## Table: band gap, electron affinity and ionisation energy for films that contain oxygen

The table below gives the band gap, electron affinity and ionisation energy of 9 films that contain oxygen, all calculated with PBEsol0 in the unnamed code. Structure relaxation was done earlier, with PBE.

```
crystal         crystal structure    film  band gap (eV)  electron affinity (eV)  ionisation energy (eV)
Sn3PbO8(010)                 Cmmm  10.4 Å          1.803                     6.9                     8.7
ScAl2InO6(001)             P2_1/c  10.3 Å          4.020                     4.5                     8.6
ZrSO(100)                  P4/nmm  19.9 Å          2.571                     4.3                     6.9
Rh2O3(0001)                  R-3c  18.7 Å          2.642                     3.6                     6.3
HfTiO4(001)                  P2/c   7.6 Å          4.796                     3.2                     8.0
Ba2ZnMoO6(110)              Fm-3m  11.6 Å          3.914                     2.9                     6.8
In2MoO6(001)             P4_2/mnm  19.3 Å          3.091                     2.8                     5.9
Mg2ZnO3(010)                 Immm   8.6 Å          4.661                     1.8                     6.4
La2O3(0001)                 P-3m1  18.6 Å          6.076                     0.8                     6.9
```

The band gap and the electron affinity mostly run opposite: where the band gap is larger, the electron affinity tends to be smaller. Not every pair follows the tendency. ScAl2InO6(001) has a larger band gap than Rh2O3(0001) (4.020 eV against 2.642 eV), yet its electron affinity of 4.5 eV is larger than the 3.6 eV of Rh2O3(0001). La2O3(0001) has the largest band gap in the table (6.076 eV). The smallest band gap belongs to Sn3PbO8(010) (1.803 eV).